### Crystals with the rock-salt structure: calculated minimum direct gaps

Listed below are 12 crystals with the rock-salt structure together with their minimum direct gaps. These values were obtained from HSE03 calculations in VASP. The crystal structures used here had previously been relaxed with PBEsol. The mean atomic mass listed in the table is obtained from the formula and not from the calculations.

<table>
<tr><th>crystal</th><th>mean atomic mass (u)</th><th>minimum direct gap (eV)</th></tr>
<tr><td>GeTe</td><td>100.1</td><td>0.27</td></tr>
<tr><td>BaS</td><td>84.7</td><td>2.98</td></tr>
<tr><td>CuBr</td><td>71.7</td><td>3.41</td></tr>
<tr><td>RbH</td><td>43.2</td><td>3.63</td></tr>
<tr><td>AgBr</td><td>93.9</td><td>3.76</td></tr>
<tr><td>LiH</td><td>4.0</td><td>3.77</td></tr>
<tr><td>GaN</td><td>41.9</td><td>3.87</td></tr>
<tr><td>KH</td><td>20.1</td><td>4.26</td></tr>
<tr><td>NaBr</td><td>51.4</td><td>5.21</td></tr>
<tr><td>NaH</td><td>12.0</td><td>5.57</td></tr>
<tr><td>MgO</td><td>20.2</td><td>6.16</td></tr>
<tr><td>LiCl</td><td>21.2</td><td>7.69</td></tr>
</table>

A tendency is apparent: where the mean atomic mass is higher, the minimum direct gap is usually smaller. One exception is LiCl, compared with LiH. Although the mean atomic mass of LiCl is higher (21.2 u against 4.0 u), its minimum direct gap (7.69 eV) is larger than that of LiH (3.77 eV).

A further exception concerns AgBr and CuBr: AgBr has the higher mean atomic mass (93.9 u against 71.7 u), yet its minimum direct gap (3.76 eV) is larger than that of CuBr (3.41 eV). The largest minimum direct gap in the table belongs to LiCl (7.69 eV). The smallest belongs to GeTe (0.27 eV). Going down the group for the one changing element, the minimum direct gap varies without a consistent direction: LiH 3.77 eV, NaH 5.57 eV, KH 4.26 eV, RbH 3.63 eV.